Calculated elastic constant C33, Young's modulus and minimum optical phonon frequency for 14 crystals of three elements follow. Method: PBE, program: VASP 6.6.1. The mass column is derived from the formula alone.

```
crystal            C33 (GPa)  Young's modulus (GPa)  min. optical phonon at Γ (cm⁻¹)  mean atomic mass (u)
Fe3Co2Ni (P4/mmm)      205.1                 153.16                              131                    57
Sc3InN4 (P4/mmm)       316.4                 315.28                              118                    38
LiBeAs (P4/nmm)         94.9                  84.68                              109                    30
Si6GeSn (P-42m)        127.5                 127.94                               83                    45
AlGa2As3 (I-4m2)       100.6                  99.76                               73                    65
AlInS3 (R-3)           134.8                  86.60                               70                    48
ScInO3 (P6_3/mmc)      235.7                 155.33                               69                    42
Al4Sb3As (P-4m2)        81.0                  77.55                               59                    69
BeHgS2 (R3m)           158.3                  71.37                               58                    68
K2PtC2 (P-3m1)         325.3                  47.22                               52                    59
Hf2SN2 (P6_3/mmc)      266.7                 192.68                               49                    83
PtPb3S8 (R-3m)          77.1                  45.48                               40                    89
Cs2IF (R-3m)            21.9                  11.46                               38                   103
Ag3IBr2 (P-3m1)         46.6                  24.68                               18                   102
```

In most pairs of crystals, the one with the higher minimum optical phonon frequency also has the higher Young's modulus. LiBeAs and Hf2SN2 break the pattern. Minimum optical phonon frequency: 109 cm⁻¹ for LiBeAs, 49 cm⁻¹ for Hf2SN2. Young's modulus: 84.68 GPa for LiBeAs, 192.68 GPa for Hf2SN2, so the Young's modulus of LiBeAs is lower. The highest Young's modulus in the table belongs to Sc3InN4 (315.28 GPa), the lowest to Cs2IF (11.46 GPa).